### Band gaps for a set of crystals that contain arsenic

This table holds calculated values of the band gaps for 12 crystals that contain arsenic, obtained with B3LYP in PySCF. Before these calculations, the crystal structures are relaxed with r2SCAN. The formula fixes the mean atomic mass, so this column does not depend on the calculations.

| crystal | structure | band gap (eV) | mean atomic mass (u) |
|---|---|---|---|
| Cd2SiGeAs4 | I-4 | 1.077 | 78.2 |
| Ga4SbAs3 | P-43m | 1.104 | 78.2 |
| CdAs2 | I4_122 | 1.203 | 87.4 |
| AlGaIn2As4 | P-42m | 1.383 | 78.3 |
| GaAs | zinc blende | 1.462 | 72.3 |
| CdSiAs2 | I-42d | 1.612 | 72.6 |
| Al2Ga2SbAs3 | Cmm2 | 1.663 | 67.5 |
| AlGa2BAs4 | Cm | 1.816 | 59.6 |
| AlB3As4 | Amm2 | 1.863 | 44.9 |
| Li3As | P6_3/mmc | 1.961 | 23.9 |
| GaAl3As4 | P-43m | 2.419 | 56.3 |
| BAs | zinc blende | 2.577 | 42.9 |

BAs has the largest band gap in the table, 2.577 eV, and Cd2SiGeAs4 has the smallest, 1.077 eV. On the whole, the band gap falls as the mean atomic mass rises, with some exceptions. Compared with Cd2SiGeAs4, CdAs2 has a higher mean atomic mass, 87.4 u against 78.2 u, but a band gap that is larger, 1.203 eV against 1.077 eV. Averaged over the 3 crystals that contain boron, the band gap is 2.085 eV, compared with 1.543 eV for the rest.